Crystals of space group Cmcm: calculated density and mean nearest-neighbour distance

For 14 crystals of space group Cmcm, the table gives the density and mean nearest-neighbour distance as we calculate them with GFN1-xTB, using tblite. Unlike the other columns, the mean atomic mass follows directly from the formula.

| crystal | density (g/cm³) | mean nearest-neighbour distance (Å) | mean atomic mass (u) |
|---|---|---|---|
| Ge3Sn | 5.34 | 2.4996 | 84.1 |
| NbW3S8 | 7.41 | 2.4108 | 75.1 |
| Sn | 5.30 | 2.8013 | 118.7 |
| SiGe2 | 4.08 | 2.4615 | 57.8 |
| Ag | 9.08 | 2.8781 | 107.9 |
| Si3Sn | 3.48 | 2.4329 | 50.7 |
| W3MoSe8 | 9.29 | 2.5259 | 106.6 |
| Ti3CN2 | 5.39 | 2.0895 | 30.6 |
| SiGe3 | 4.30 | 2.4731 | 61.5 |
| Si3Ge | 2.90 | 2.4324 | 39.2 |
| Pd | 10.81 | 2.6758 | 106.4 |
| B3P2N | 2.29 | 1.5964 | 18.1 |
| MoSe3 | 5.91 | 2.3905 | 83.2 |
| C | 3.31 | 1.5172 | 12.0 |

As a tendency, the table pairs a larger mean nearest-neighbour distance with a higher mean atomic mass. SiGe2 and MoSe3 go against this tendency. The mean nearest-neighbour distance of SiGe2 is larger (2.4615 Å against 2.3905 Å), yet its mean atomic mass is lower (57.8 u against 83.2 u).

With almost equal mean nearest-neighbour distance, 2.4324 Å for Si3Ge and 2.3905 Å for MoSe3, the two crystals still differ clearly in mean atomic mass (39.2 u and 83.2 u). Ag has the largest mean nearest-neighbour distance in the table, 2.8781 Å, and C has the smallest mean nearest-neighbour distance, 1.5172 Å.